# Results for crystals of space group R-3m: minimum optical phonon frequency, entropy at 298 K, Poisson's ratio and band gap

For 12 crystals of space group R-3m, the minimum optical phonon frequency, entropy at 298 K, Poisson's ratio and band gap were calculated with PBEsol, using VASP, and are collected in the table below.

| crystal | min. optical phonon at Γ (cm⁻¹) | entropy at 298 K (J/(K·mol of atoms)) | Poisson's ratio | band gap (eV) |
|---|---|---|---|---|
| Cu | 100.33 | 31.42 | 0.34 | 0.0 |
| AgInTe2 | 59.77 | 49.02 | 0.33 | 0.0 |
| AgBiTe2 | 61.70 | 51.71 | 0.34 | 0.0 |
| NaTiO2 | 191.44 | 19.83 | 0.23 | 0.0 |
| Al2SbP | 111.63 | 32.45 | 0.36 | 0.0 |
| TiTaC2 | 191.91 | 16.18 | 0.21 | 0.0 |
| MgPbSe2 | 66.83 | 41.99 | 0.28 | 0.6 |
| K3Cu3P2 | 81.10 | 37.47 | 0.30 | 1.2 |
| Ca2AsI | 62.11 | 39.79 | 0.24 | 1.4 |
| Sc2GaInN4 | 90.90 | 19.30 | 0.29 | 1.6 |
| CdCN2 | 192.89 | 21.26 | 0.39 | 2.3 |
| LiHF2 | 158.91 | 16.55 | 0.33 | 8.1 |

The minimum optical phonon frequency ranges from 59.77 cm⁻¹ for AgInTe2 to 192.89 cm⁻¹ for CdCN2. On the whole, the entropy at 298 K and the minimum optical phonon frequency move in opposite directions: where the entropy at 298 K is higher, the minimum optical phonon frequency is mostly lower. The trend does not hold for CdCN2 and LiHF2. Although CdCN2 has the higher entropy at 298 K, 21.26 J/(K·mol of atoms) compared with 16.55 J/(K·mol of atoms), its minimum optical phonon frequency of 192.89 cm⁻¹ is higher than that of LiHF2, 158.91 cm⁻¹. As is usual for PBEsol, these band gaps are likely smaller than measured ones.